# Crystals that contain niobium: exciton binding energies

For 6 crystals that contain niobium, this entry gives exciton binding energies as obtained from G0W0+BSE calculations in VASP 6.6.1. Relaxed structures served as input, obtained beforehand with PBEsol. Only the formula is needed for the mean atomic mass, which is therefore not a result of the calculations.

```
crystal  structure  binding energy of the lowest direct exciton (eV)  mean atomic mass (u)
NbAlF8        Amm2                                             3.025                 27.19
ScNbF8        Amm2                                             1.964                 28.98
NbGaF8        Cmmm                                             1.825                 31.46
NbTlF8        Amm2                                             1.123                 44.93
ScNbO4        Cmmm                                             0.583                 33.64
NbCu3S4      P-43m                                             0.454                 51.47
```

Of the crystals listed, NbAlF8 has the largest exciton binding energy, 3.025 eV, and NbCu3S4 the smallest, 0.454 eV. The mean atomic mass and the exciton binding energy mostly move in opposite directions in this table. Against the trend, NbTlF8 combines a higher mean atomic mass than ScNbO4 (44.93 u versus 33.64 u) with a larger exciton binding energy (1.123 eV versus 0.583 eV).